### Elemental crystals: computed density of states near the Fermi level and Fermi velocity

For 16 elemental crystals, density of states near the Fermi level and Fermi velocity were calculated with revPBE in FLEUR. The table sums up what came out. The geometries were taken as relaxed with PBE, a different method from the one used for these results.

| crystal | structure | DOS within 0.2 eV of the Fermi level (states/eV per atom) | mean Fermi velocity (×10⁵ m/s) |
|---|---|---|---|
| Ag | bcc | 0.3 | 13.706 |
| Ag | hcp | 0.3 | 13.228 |
| Si | I4_1/amd | 0.4 | 12.649 |
| Al | fcc | 0.4 | 14.268 |
| Bi | P4/nmm | 0.6 | 12.913 |
| Mo | bcc | 0.6 | 7.831 |
| Hf | hcp | 0.8 | 3.687 |
| Ru | hcp | 0.8 | 6.685 |
| Fe | bcc | 0.9 | 4.008 |
| Ta | bcc | 1.3 | 5.867 |
| Nb | hcp | 1.4 | 4.600 |
| Nb | fcc | 1.5 | 4.915 |
| V | bcc | 1.8 | 3.909 |
| Mn | bcc | 2.0 | 2.582 |
| Ru | bcc | 2.0 | 3.533 |
| Ti | bcc | 2.3 | 2.950 |

In most cases a higher Fermi velocity goes along with a lower density of states near the Fermi level. Nb (fcc) and Hf are a case where it does not hold. Nb (fcc) has 4.915 ×10⁵ m/s for Fermi velocity and Hf has 3.687 ×10⁵ m/s, yet the density of states near the Fermi level of Nb (fcc) is higher, at 1.5 states/eV per atom against 0.8 states/eV per atom.

Al and Ag (hcp) do not follow the trend either. The Fermi velocity of Al is higher (14.268 ×10⁵ m/s versus 13.228 ×10⁵ m/s), while its density of states near the Fermi level is higher (0.4 states/eV per atom versus 0.3 states/eV per atom for Ag (hcp)). For Fermi velocity, the range runs from 2.582 ×10⁵ m/s for Mn up to 14.268 ×10⁵ m/s for Al.